## Density of states at the Fermi level, volume per atom and density of crystals of three elements

For 11 crystals of three elements, density of states at the Fermi level, volume per atom and density were calculated with PBE, using VASP. The results are collected below. Unlike the other values, the mean atomic mass comes directly from the formula.

```
crystal,DOS at the Fermi level (states/eV per atom),mean atomic mass (u),volume per atom (Å³),density (g/cm³)
Ge3Sn2Pb3 (Pm),0.2,134.6,34.220,6.532
ZrHfCu2 (Pmma),0.9,99.2,17.381,9.478
InAg3O2 (R-3m),0.1,78.4,20.043,6.496
VCu2Sn (Ama2),0.5,74.2,15.104,8.156
Mn3Cu3Sn2 (P-6m2),0.8,74.1,14.665,8.391
RuPbO3 (cubic perovskite),0.5,71.3,12.662,9.344
Zn3Al2Pd3 (Pmm2),0.3,71.2,14.765,8.004
Mg3ScAg4 (Im-3m),0.6,68.7,19.169,5.949
AlNi6Sn2 (P-62m),0.6,68.5,13.605,8.362
CoNiSi4 (R-3m),0.2,38.3,12.991,4.899
Al2PN (P-4m2),0.1,24.7,15.054,2.729
```

For most crystals, the higher the density, the higher the density of states at the Fermi level. The trend does not always hold. Zn3Al2Pd3 has a higher density than Mg3ScAg4 (8.004 g/cm³ against 5.949 g/cm³), yet its density of states at the Fermi level is lower: 0.3 states/eV per atom compared with 0.6 states/eV per atom. ZrHfCu2 and RuPbO3 have nearly the same density (9.478 g/cm³ and 9.344 g/cm³) but clearly different densities of states at the Fermi level (0.9 states/eV per atom and 0.5 states/eV per atom). Averaged over the 3 crystals that contain copper, the density of states at the Fermi level is 0.7 states/eV per atom. For the remaining crystals it is 0.3 states/eV per atom.